### Computed outward shift of the neighbours and maximum shift of a host atom of point defects in crystals that contain hafnium

This record gives calculated outward shift of the neighbours and maximum shift of a host atom for 10 point defects in crystals that contain hafnium. The calculations were run in VASP with PBE+D3(BJ).

| crystal | crystal structure | defect | mean outward shift of neighbours (Å) | max. shift of a host atom (Å) |
|---|---|---|---|---|
| HfNCl | Pmmn | Cl-on-N antisite, cell of 24 atoms | 0.05 | 0.41 |
| Hf3SeS5 | P3m1 | Se vacancy, cell of 35 atoms | 0.05 | 0.05 |
| Zr2HfSe4S2 | P3m1 | Se-on-S antisite (next to 3 Hf), cell of 36 atoms | 0.03 | 0.04 |
| ZrHfI2N2 | R3m | Zr vacancy, cell of 23 atoms | 0.17 | 0.18 |
| ZrHf3Se8 | P2/m | Hf vacancy (site 3 of 3), cell of 23 atoms | -0.05 | 0.11 |
| ZrHf2TiS8 | P2/m | S vacancy (next to 2 Hf and 1 Zr), cell of 23 atoms | 0.05 | 0.08 |
| HfAsI | P3m1 | As vacancy, −1% biaxial strain in the (0001) plane, cell of 26 atoms | 0.01 | 0.08 |
| ZrHfSe4 | P-3m1 | Zr vacancy, cell of 23 atoms | -0.06 | 0.07 |
| ZrHf2Se5S | P3m1 | Hf vacancy (site 2 of 2), cell of 35 atoms | -0.09 | 0.11 |
| Hf2TiSe6 | P-3m1 | Ti-on-Hf antisite, cell of 36 atoms | -0.07 | 0.07 |

The largest outward shift of the neighbours in the table belonged to the Zr vacancy in ZrHfI2N2, at 0.17 Å, and the smallest to the Hf vacancy in ZrHf2Se5S, at -0.09 Å. The outward shift of the neighbours and the maximum shift of a host atom appeared unrelated for this set. Of the entries, 6 contain selenium. Their mean outward shift of the neighbours was -0.03 Å, against 0.07 Å for the others.